# Calculated effective electron mass, effective hole mass, mean nearest-neighbour distance and band gap for crystals of space group P1

I calculated the effective electron mass, effective hole mass, mean nearest-neighbour distance and band gap of 9 crystals of space group P1 with PBE, using VASP, and the table lists the results.

```
crystal        electron mass (mₑ)  hole mass (mₑ)  mean nearest-neighbour distance (Å)  band gap (eV)
Ga4In4As3P5                 0.029           0.071                               2.4699            0.3
AlIn3As2P2                  0.041           0.108                               2.4985            0.5
Mg3ZnGe2Sn2N8               0.167           0.510                               1.9808            1.4
Al3GaIn2N6                  0.209           0.521                               1.9552            1.9
ScAl2Ga2N5                  0.409           0.571                               2.0541            1.9
Al10GaBN12                  0.320           0.711                               1.8339            3.7
Mg4ZrSi2SnN8                0.359           2.132                               1.9188            2.3
ScInSiGeO7                  0.436           2.165                               1.7698            3.1
AlIn5WO12                   0.267           3.352                               1.9924            2.1
```

A larger band gap mostly goes with a smaller mean nearest-neighbour distance in this table. The mean nearest-neighbour distance of ScAl2Ga2N5 is larger than that of Mg3ZnGe2Sn2N8 (2.0541 Å against 1.9808 Å), even though ScAl2Ga2N5 has the larger band gap (1.9 eV against 1.4 eV). No crystal here exceeds the mean nearest-neighbour distance of AlIn3As2P2, which is 2.4985 Å, and none falls below that of ScInSiGeO7, which is 1.7698 Å.